This table collects PBEsol results for the density of states near the Fermi level and work function of 7 films that contain tantalum. I performed the calculations with GPAW.

```
crystal           crystal structure                     film  DOS within 0.2 eV of the Fermi level (states/eV per atom)  work function (eV)
Ti2TaBi(110)                      –  12 Å, Bi at the surface                                                       0.87                4.22
TaNbP2(110)                    Pmm2                    8.2 Å                                                       0.41                4.07
TaMo(100)                      Cmmm                    8.0 Å                                                       1.11                3.99
ScTaGe4(110)                   F222                    4.4 Å                                                       0.62                3.95
Ta6Mo(001)                     C2/m                   14.5 Å                                                       1.09                3.85
Zr3TaW2C6(11-20)                  –   9 Å, Ta at the surface                                                       0.50                3.70
TiTaAlSi(11-20)                   –   7 Å, Al at the surface                                                       0.91                3.69
```

I find the largest work function for Ti2TaBi(110) and the smallest for TiTaAlSi(11-20), at 4.22 eV and 3.69 eV respectively. The work function does not follow the density of states near the Fermi level in any clear way here.